The table below lists the density of states near the Fermi level and Fermi velocity of 14 crystals that contain titanium, calculated with LDA in FLEUR MaX-R8.1. Before these calculations, all structures had been relaxed with PBE. The mean atomic mass in the table is not a calculated result but follows directly from the chemical formula.

```
crystal           DOS within 0.2 eV of the Fermi level (states/eV per atom)  mean Fermi velocity (×10⁵ m/s)  mean atomic mass (u)
TiAl (WC type)                                                         1.31                             2.9                    37
TiAl (P4/mmm)                                                          0.93                             3.6                    37
TiPbN2 (P-6m2)                                                         0.89                             2.5                    71
Ti2AlGa (Cmmm)                                                         0.87                             3.1                    48
TiNbRu2 (P4/mmm)                                                       0.81                             3.4                    86
Ti2PBr (P-6m2)                                                         0.63                             2.2                    52
Ti2Ge (R-3m)                                                           0.62                             1.9                    56
TiH2 (fluorite)                                                        0.59                             1.9                    17
Ti2Si (R-3m)                                                           0.55                             2.1                    41
Ti2NCl (P-6m2)                                                         0.50                             2.7                    36
TiH2 (I4/mmm)                                                          0.43                             2.2                    17
TiGe (P6_3/mmc)                                                        0.30                             3.0                    60
CaTiPN (R3m)                                                           0.26                             5.0                    33
SrTiN2 (P-6m2)                                                         0.23                             2.3                    41
```

Within this set, knowing the Fermi velocity of a crystal says little about its density of states near the Fermi level.